Below are the volume per atom and net spin moment per atom outside the frozen 4f shells of 14 crystals that contain neodymium. All values were calculated with PBE+U in VASP 6.6.1.

| crystal | structure | volume per atom (Å³) | net moment per atom, without frozen 4f (μB) |
|---|---|---|---|
| NdGd2AlO6 | Cmc2_1 | 14.3 | 1.4 |
| Nd2EuS4 | I-42d | 23.2 | 1.0 |
| Sr2Nd2Mn3O10 | I4/mmm | 12.5 | 0.6 |
| Sr4NdMn5O15 | C2/m | 11.6 | 0.6 |
| Nd2EuPd5Sn5 | C2/m | 22.5 | 0.5 |
| Ca3NdMn2O8 | P4mm | 12.6 | 0.5 |
| Nd2EuMn11B4 | P6/mmm | 13.6 | 0.3 |
| NdCrSO6 | P-31c | 11.7 | 0.3 |
| Nd4GdRu8Pb15 | Pm | 23.9 | 0.3 |
| Nd2Mn3Sb3O14 | C2/m | 12.8 | 0.2 |
| NdVO4 | I4_1/amd | 15.0 | 0.0 |
| Li8Nd5Eu2Si10 | Cmmm | 20.3 | 0.0 |
| Li8Nd5Eu2Ge10 | Cmmm | 21.1 | 0.0 |
| NdVPb2O6 | C2/c | 14.6 | 0.0 |

Across the table, the net spin moment per atom outside the frozen 4f shells gave no clear indication of the volume per atom. Nd4GdRu8Pb15 had the largest volume per atom, 23.9 Å³, and Sr4NdMn5O15 the smallest, 11.6 Å³. Taken as a group, the 8 crystals that contain oxygen averaged 13.1 Å³ in volume per atom, the remaining ones 20.8 Å³.